The table lists the volume per atom, formation energy and maximum zone-centre phonon frequency without LO shift of 16 crystals of space group P-6m2, calculated with PET-OMAD-S+D3(BJ) in UPET.

| crystal | volume per atom (Å³) | formation energy (eV/atom) | max. phonon at Γ, no LO shift (cm⁻¹) |
|---|---|---|---|
| Sr2IBr3 | 45.7 | -2.07 | 188.0 |
| Ca2BrCl3 | 33.1 | -2.28 | 306.7 |
| Cd2BrCl3 | 29.1 | -0.92 | 311.1 |
| Zn2BrCl3 | 23.7 | -0.91 | 310.6 |
| WMoTe2S2 | 19.3 | -0.51 | 425.9 |
| WMoSe4 | 18.8 | -0.64 | 357.8 |
| AlB5As6 | 18.7 | 0.73 | 745.6 |
| MoSeS | 17.4 | -0.88 | 451.9 |
| AlB5P6 | 16.4 | 0.41 | 961.1 |
| WMoS4 | 16.4 | -1.06 | 468.0 |
| AlGa3B4Sb4N4 | 16.0 | 0.53 | 934.9 |
| GaBAsN | 15.3 | 0.18 | 914.4 |
| AlBAsN | 14.7 | -0.14 | 949.6 |
| AlBPN | 13.8 | -0.44 | 1009.3 |
| B2PN | 13.1 | 0.17 | 1356.3 |
| Be2GaN2Cl | 9.6 | -0.64 | 737.4 |

Crystals with a higher maximum zone-centre phonon frequency without LO shift mostly have a smaller volume per atom. An exception: AlB5P6, with a higher maximum zone-centre phonon frequency without LO shift than Be2GaN2Cl (961.1 cm⁻¹ against 737.4 cm⁻¹), has a volume per atom of 16.4 Å³, which is larger than the 9.6 Å³ of Be2GaN2Cl. Mean volume per atom: 32.9 Å³ for the 4 crystals that contain bromine, 15.8 Å³ for the rest.